For 10 crystals with the wurtzite structure, we calculated the longitudinal speed of sound, band gap, transverse speed of sound and lattice parameter c with PBEsol, using the unnamed code. The results are collected in the table below.

```
crystal  longitudinal speed of sound (km/s)  band gap (eV)  transverse speed of sound (km/s)  c (Å)
GePb                                   3.03          0.000                              1.62  7.338
MgS                                    6.26          3.306                              2.93  6.420
HgSe                                   2.94          0.000                              1.32  7.088
GeSn                                   4.14          0.000                              2.39  7.091
SiGe                                   6.31          0.347                              3.80  6.444
PaN                                    4.17          0.000                              1.94  6.522
AlP                                    7.87          1.825                              4.32  6.339
BN                                    16.06          4.964                             10.53  4.203
ZnSe                                   4.37          1.283                              2.29  6.533
CdS                                    4.17          1.093                              1.89  6.710
```

- With a nearly equal longitudinal speed of sound (6.26 km/s versus 6.31 km/s), MgS and SiGe still have a markedly different band gap, 3.306 eV versus 0.347 eV.
- As a rule, though not a strict one, the band gap increases along with the longitudinal speed of sound.
- The trend does not hold for SiGe and ZnSe. Although the longitudinal speed of sound of SiGe is higher (6.31 km/s versus 4.37 km/s), its band gap (0.347 eV) is smaller than that of ZnSe (1.283 eV).
- Of the crystals listed, 3 contain germanium. Their band gap averages 0.116 eV, against 1.782 eV for the remaining ones.

The band gaps reported here come from PBEsol, which usually places them lower than measurements do.